Calculations with r2SCAN+D3(BJ), carried out in VASP 6.6.1, provided the ionisation energy and band gap of the 7 sheets that contain magnesium given in the table. All calculations were performed on structures previously relaxed with PBE+D3(BJ).

| crystal | form | ionisation energy (eV) | band gap (eV) |
|---|---|---|---|
| MgCl2 | 4 layers | 8.4 | 6.57 |
| MgBr2 | 2 layers | 7.7 | 5.55 |
| Mg2SnBr6 | 2 layers | 6.5 | 3.06 |
| MgZnH4O4 | single layer | 4.1 | 3.18 |
| MgI2 | single layer | 6.7 | 4.24 |
| Mg2ZnCl6 | 2 layers | 8.4 | 5.61 |
| MgSn2O3 | 2 layers | 5.1 | 1.34 |

The band gaps and ionisation energies in the table are broadly correlated: crystals with a larger band gap mostly show a higher ionisation energy. Counter to this tendency, the ionisation energy of MgZnH4O4 (4.1 eV) is lower than that of Mg2SnBr6 (6.5 eV), even though the band gap of MgZnH4O4 is larger (3.18 eV vs 3.06 eV).